The table lists effective hole mass and mean nearest-neighbour distance for 12 crystals of space group Amm2, calculated with r2SCAN in VASP.

\begin{tabular}{lrr}
\hline
crystal & hole mass (mₑ) & mean nearest-neighbour distance (Å) \\
\hline
AlGa3SbAs3 & 0.1 & 2.4786 \\
Na3Ta2NbB2O12 & 2.0 & 1.8186 \\
HfPbO3 & 0.6 & 2.1012 \\
BaZr2PbO6 & 0.9 & 2.1707 \\
KYSn2O6 & 1.6 & 2.1323 \\
Al2Ga2SbP3 & 0.2 & 2.4029 \\
HfTiSn2O6 & 0.5 & 1.9656 \\
ScTaGe2O6 & 0.8 & 1.9173 \\
KScTi2O6 & 1.6 & 1.9686 \\
ZnCd3TeSe3 & 0.2 & 2.5806 \\
Li6SbAs & 0.5 & 2.5947 \\
GaIn3P4 & 0.2 & 2.4613 \\
\hline
\end{tabular}

Li6SbAs has the largest mean nearest-neighbour distance (2.5947 Å), Na3Ta2NbB2O12 the smallest mean nearest-neighbour distance (1.8186 Å). A larger mean nearest-neighbour distance tends to go with a smaller effective hole mass, with some exceptions. The trend does not hold for BaZr2PbO6 and HfTiSn2O6. BaZr2PbO6 has the larger mean nearest-neighbour distance, 2.1707 Å against 1.9656 Å, but its effective hole mass is larger, 0.9 mₑ against 0.5 mₑ. KYSn2O6 and ScTaGe2O6 also depart from the tendency: the mean nearest-neighbour distance of KYSn2O6 is larger (2.1323 Å against 1.9173 Å), but its effective hole mass is larger (1.6 mₑ against 0.8 mₑ). Although HfTiSn2O6 and KScTi2O6 have almost equal mean nearest-neighbour distance (1.9656 Å, 1.9686 Å), the effective hole mass is 0.5 mₑ for HfTiSn2O6 and 1.6 mₑ for KScTi2O6.